The table below lists the minimum optical phonon frequency, birefringence, minimum direct gap and refractive index of 6 crystals that contain strontium, calculated with PBE in VASP.

| crystal | structure | min. optical phonon at Γ (cm⁻¹) | birefringence, extraordinary less ordinary index | minimum direct gap (eV) | long-wavelength refractive index |
|---|---|---|---|---|---|
| SrHCl | P4/nmm | 96.09 | -0.0051 | 4.038 | 1.875 |
| SrClF | P4/nmm | 99.23 | -0.0178 | 5.949 | 1.692 |
| Sr2H3I | P-3m1 | 67.12 | -0.0525 | 2.685 | 2.132 |
| BaSr3F8 | Pm-3m | 103.24 | 0.0000 | 6.699 | 1.501 |
| KSrBr3 | P4/mbm | -34.20 | 0.0079 | 3.968 | 1.651 |
| Sr2MgWO6 | I4/m | -29.09 | 0.0141 | 3.001 | 2.083 |

The largest minimum direct gap in the table belongs to BaSr3F8, with 6.699 eV. At the other end of the range lies Sr2H3I, with 2.685 eV. An inverse relation between refractive index and minimum direct gap is apparent. Crystals whose refractive index is higher generally have a smaller minimum direct gap, though not in every case. An exception is SrHCl. Its refractive index (1.875) is higher than that of KSrBr3 (1.651), yet its minimum direct gap, 4.038 eV, is larger than the 3.968 eV of KSrBr3. Negative entries in the phonon frequency table represent imaginary frequencies. Their presence shows that the structure is not stable in the form considered.